For 11 point defects in crystals that contain nitrogen we computed the change in volume per atom, density of states near the Fermi level and distance to the site's neighbours with PBE in Quantum ESPRESSO, and the results are collected in the table.

\begin{tabular}{lrrrrr}
\hline
crystal & crystal structure & defect & change in volume (\%) & DOS within 0.4 eV of the Fermi level (states/eV per atom) & mean distance to neighbours (Å) \\
\hline
Zr3MoN4 & P-6m2 & Hf-doped, cell of 32 atoms & -0.2 & 0.529 & 2.2515 \\
NbCrN & P4/nmm & 12.5\% Cu, −1.2\% biaxial strain in the (001) plane & 0.6 & 0.446 & 2.2734 \\
ZrHfN2 & P4/mmm & Ta-doped, cell of 32 atoms & -0.6 & 0.309 & 2.2904 \\
Cs3Y3N2 & P-62m & O-doped, cell of 24 atoms & -1.7 & 1.043 & 2.2942 \\
TiNb3C2N2 & P3m1 & 16.7\% Hf & 1.4 & 0.558 & 2.3108 \\
WMoN2 & P3m1 & S-doped, cell of 32 atoms & 2.8 & 0.430 & 2.3211 \\
Zr3TiN4 & Pm-3m & Mo-doped, cell of 32 atoms & 0.0 & 0.403 & 2.3367 \\
LaNiBN & P4/nmm & 25\% F & 2.5 & 0.482 & 2.4173 \\
Hf3TiN4 & I4/mmm & P-doped, cell of 32 atoms & 3.4 & 0.376 & 2.4228 \\
ZrTiN & Cmmm & Se-doped, cell of 24 atoms & 5.7 & 0.553 & 2.4417 \\
HfNbCN & P4/mmm & 25\% P & 6.4 & 0.287 & 2.4762 \\
\hline
\end{tabular}

Among these crystals, O-doped Cs3Y3N2 has the smallest change in volume per atom, -1.7 %, while HfNbCN with 25% P has the largest change in volume per atom, 6.4 %. Crystals with a larger distance to the site's neighbours tend to have a larger change in volume per atom as well, though this is not a strict rule. The tendency does not hold for O-doped Cs3Y3N2 and Hf-doped Zr3MoN4. The distance to the site's neighbours of O-doped Cs3Y3N2 is larger, 2.2942 Å compared with 2.2515 Å, but its change in volume per atom, -1.7 %, is smaller than that of Hf-doped Zr3MoN4, -0.2 %. We see the same kind of deviation for Mo-doped Zr3TiN4 relative to TiNb3C2N2 with 16.7% Hf. Its distance to the site's neighbours is larger (2.3367 Å, compared with 2.3108 Å for TiNb3C2N2 with 16.7% Hf), and still its change in volume per atom is smaller, at 0.0 % as opposed to 1.4 %.